Band gaps in crystals of space group I-42m

I ran LDA calculations in FLEUR MaX-R8.1 for 11 crystals of space group I-42m, and the table collects the resulting band gaps. The atomic positions and cells had been relaxed with PBEsol before I ran these calculations. The mean atomic mass is not a result of the calculations. I read it off the formula.

```json
[
  {"crystal": "In4SbAs3", "mean atomic mass (u)": 100.73, "band gap (eV)": 0.00},
  {"crystal": "Zr2HfTiO8", "mean atomic mass (u)": 44.73, "band gap (eV)": 3.37},
  {"crystal": "In2Ag7Au5Sn2", "mean atomic mass (u)": 137.94, "band gap (eV)": 0.00},
  {"crystal": "SrTi2PbO6", "mean atomic mass (u)": 48.65, "band gap (eV)": 1.85},
  {"crystal": "LaYSc2O6", "mean atomic mass (u)": 41.37, "band gap (eV)": 3.23},
  {"crystal": "AlGaIn2Sb4", "mean atomic mass (u)": 101.67, "band gap (eV)": 0.00},
  {"crystal": "AlGa2InP4", "mean atomic mass (u)": 50.64, "band gap (eV)": 1.36},
  {"crystal": "Be2GaCuS4", "mean atomic mass (u)": 34.94, "band gap (eV)": 2.06},
  {"crystal": "SrCaTi2O6", "mean atomic mass (u)": 31.94, "band gap (eV)": 2.17},
  {"crystal": "ZrHf2TiS8", "mean atomic mass (u)": 62.71, "band gap (eV)": 0.54},
  {"crystal": "SrEuTi2O6", "mean atomic mass (u)": 43.13, "band gap (eV)": 0.00}
]
```

I see a general tendency for the mean atomic mass to be lower when the band gap is larger. It is a tendency, not a law. The rule does not hold for Zr2HfTiO8 compared with Be2GaCuS4. Its band gap is larger (3.37 eV versus 2.06 eV), but its mean atomic mass is higher (44.73 u versus 34.94 u). If I separate the 4 crystals that contain indium from the others, their mean band gap comes to 0.34 eV, compared with 1.89 eV. With LDA, calculated band gaps usually come out smaller than the measured values.